Calculated elastic constant C44 and Young's modulus are given below for 13 crystals that contain tungsten. All values were obtained with PET-MAD-S 1.6 using UPET 0.3.1.

| crystal | C44 (GPa) | Young's modulus (GPa) |
|---|---|---|
| TiWCN (R3m) | 171 | 350.65 |
| Ti2W3CN4 (P3m1) | 167 | 446.38 |
| WSiGe (P4/nmm) | 153 | 358.37 |
| Hf3Al2WC2 (P3m1) | 127 | 276.39 |
| VWCN (R3m) | 122 | 309.96 |
| RuWO4 (P-42_1m) | 98 | 259.46 |
| NbAl6W (P4/mmm) | 95 | 215.65 |
| VWCS (R3m) | 91 | 185.48 |
| Hf3W3Sb2 (R32) | 89 | 201.80 |
| WO3 (P6/mmm) | 61 | 275.38 |
| WMoO6 (P4/nmm) | 46 | 189.15 |
| NaInW2O8 (I-4) | 16 | 61.14 |
| RuWC2 (P3m1) | 2 | 48.51 |

On the whole, the elastic constant C44 tends to be higher where the Young's modulus is higher. WO3 does not follow this pattern: its Young's modulus is higher than that of NbAl6W (275.38 GPa against 215.65 GPa), yet its elastic constant C44 is lower (61 GPa against 95 GPa). Crystals that contain nitrogen, of which there are 3, have a mean elastic constant C44 of 153 GPa. The rest average 78 GPa.